**Calculated mean nearest-neighbour distance, band gap and surface energy for films that contain lead**

Below are mean nearest-neighbour distance, band gap and surface energy of 9 films that contain lead. All values come from PBEsol calculations in Quantum ESPRESSO.

```json
[
  {"crystal": "Pb2TeSe(010)", "crystal structure": "Pmc2_1", "film": "22.6 Å", "mean nearest-neighbour distance (Å)": 2.970, "band gap (eV)": 0.0, "surface energy (J/m²)": 0.3},
  {"crystal": "PbF2(001)", "crystal structure": "P4_12_12", "film": "12.1 Å", "mean nearest-neighbour distance (Å)": 2.281, "band gap (eV)": 4.1, "surface energy (J/m²)": 0.3},
  {"crystal": "Pb5TeS4(110)", "crystal structure": "I4/m", "film": "20.1 Å", "mean nearest-neighbour distance (Å)": 2.817, "band gap (eV)": 0.6, "surface energy (J/m²)": 0.4},
  {"crystal": "ZnPbS2(11-20)", "crystal structure": "R3m", "film": "5.8 Å", "mean nearest-neighbour distance (Å)": 2.383, "band gap (eV)": 1.7, "surface energy (J/m²)": 0.4},
  {"crystal": "Pb2TeS(11-20)", "crystal structure": "R-3m", "film": "6.5 Å", "mean nearest-neighbour distance (Å)": 2.944, "band gap (eV)": 0.0, "surface energy (J/m²)": 0.6},
  {"crystal": "Pb5Te2S3(11-20)", "crystal structure": "R-3m", "film": "6.5 Å", "mean nearest-neighbour distance (Å)": 2.842, "band gap (eV)": 0.0, "surface energy (J/m²)": 0.6},
  {"crystal": "Pb3Se2S(001)", "crystal structure": "Immm", "film": "6.4 Å", "mean nearest-neighbour distance (Å)": 2.920, "band gap (eV)": 0.0, "surface energy (J/m²)": 0.6},
  {"crystal": "PbO2(110)", "crystal structure": "rutile", "film": "7.1 Å", "mean nearest-neighbour distance (Å)": 2.125, "band gap (eV)": 0.4, "surface energy (J/m²)": 0.7},
  {"crystal": "PdPb2(101)", "crystal structure": "I4/mcm", "film": "6.7 Å", "mean nearest-neighbour distance (Å)": 2.792, "band gap (eV)": 0.0, "surface energy (J/m²)": 0.7}
]
```

The mean nearest-neighbour distance ranges from 2.125 Å for PbO2(110) to 2.970 Å for Pb2TeSe(010). In most cases, the mean nearest-neighbour distance decreases as the band gap increases. The trend does not hold for ZnPbS2(11-20) and PbO2(110). With 1.7 eV against 0.4 eV, the band gap of ZnPbS2(11-20) is larger, while its mean nearest-neighbour distance, 2.383 Å against 2.125 Å, is larger.